## Table of crystals of space group Fd-3m that contain oxygen with their computed effective electron mass, lattice parameter a and band gap

For 10 crystals of space group Fd-3m that contain oxygen we calculated the effective electron mass, lattice parameter a and band gap with PBEsol in GPAW, and the table collects the results.

```
crystal   electron mass (mₑ)    a (Å)  band gap (eV)
SiO2                   0.580   7.4740            5.4
RbAlO2                 0.381   8.0752            3.3
Sc2Si2O7               1.723   9.3028            3.8
Lu2Si2O7               1.130   9.5341            5.1
Sc2Ti2O7               1.064   9.7669            2.2
V2Cd2O7                0.716   9.9251            1.4
Lu2Zr2O7               0.536  10.3417            2.2
Nb2Cd2O7               0.320  10.3431            2.0
Ta2Cd2O7               0.308  10.3829            2.0
Ca2Ta2O7               0.695  10.4267            2.4
```

In general, a larger band gap comes with a smaller lattice parameter a in this table, with some exceptions. One pair that breaks the pattern is Ca2Ta2O7 and V2Cd2O7. The band gap of Ca2Ta2O7 is 2.4 eV and that of V2Cd2O7 is 1.4 eV, yet the lattice parameter a of Ca2Ta2O7, 10.4267 Å, is larger than the 9.9251 Å of V2Cd2O7. The lattice parameter a increases steadily in V2Cd2O7 9.9251 Å, Nb2Cd2O7 10.3431 Å, Ta2Cd2O7 10.3829 Å, where one element steps down its group in the periodic table.